Each row is one of 9 crystals of three elements. The product of resistivity and mean free path and maximum zone-centre phonon frequency without LO shift come from calculations with PBEsol. The program was VASP 6.6.1.

```
crystal   structure  resistivity × mean free path (×10⁻¹⁶ Ω m²)  max. phonon at Γ, no LO shift (cm⁻¹)
NbGaN2         P3m1                                       15.46                                 598.6
Hf2Al3Pd       R-3m                                       14.83                                 477.7
ZrTaSi         Ima2                                       13.96                                 398.9
HfTaSi         Ima2                                       13.75                                 396.8
WMoGe          P3m1                                       12.48                                 241.3
Ta2NbRu3     P4/mmm                                       10.70                                 203.1
NbCo2Ru      P4/mmm                                        6.38                                 240.4
CoNiPd         P3m1                                        5.89                                 279.6
TiTaMo2      P4/mmm                                        4.89                                 283.5
```

The highest maximum zone-centre phonon frequency without LO shift belongs to NbGaN2, with 598.6 cm⁻¹. The lowest maximum zone-centre phonon frequency without LO shift belongs to Ta2NbRu3, with 203.1 cm⁻¹. Here maximum zone-centre phonon frequency without LO shift and product of resistivity and mean free path mostly rise together. A higher maximum zone-centre phonon frequency without LO shift usually comes with a larger product of resistivity and mean free path. TiTaMo2 and Ta2NbRu3 break the pattern. With 283.5 cm⁻¹ against 203.1 cm⁻¹, TiTaMo2 has the higher maximum zone-centre phonon frequency without LO shift. Its product of resistivity and mean free path of 4.89 ×10⁻¹⁶ Ω m² is smaller than the 10.70 ×10⁻¹⁶ Ω m² of Ta2NbRu3.